The table lists the volume per atom and minimum direct gap of 10 crystals that contain tungsten, calculated with rev-vdW-DF2 in VASP 6.6.1. Unlike the other quantities, the mean atomic mass is obtained from the formula rather than from the calculations.

```
crystal,structure,volume per atom (Å³),minimum direct gap (eV),mean atomic mass (u)
WSiSnO6,R3,13.09,1.733,47
WSeS,P6_3mc,19.21,1.676,98
WMo2S6,P-6m2,18.44,1.536,63
W2TeSeS2,P3m1,20.22,1.317,106
W2TeSe3,P3m1,21.74,1.128,122
WMoTe4,Cm,25.58,0.992,132
WMoTe4,Cc,25.58,0.879,132
W4Te7S,Cm,24.61,0.810,138
W4Te7Se,P3m1,24.81,0.665,142
WO3,P4/nmm,14.15,0.482,58
```

The 6 crystals that contain tellurium have a mean volume per atom of 23.76 Å³, the others one of 16.22 Å³. Crystals with a higher mean atomic mass tend to have a larger volume per atom. The tendency does not hold for W4Te7S relative to WMoTe4 (Cm): with 138 u against 132 u, W4Te7S has the higher mean atomic mass, but its volume per atom of 24.61 Å³ is smaller than that of WMoTe4 (Cm), 25.58 Å³.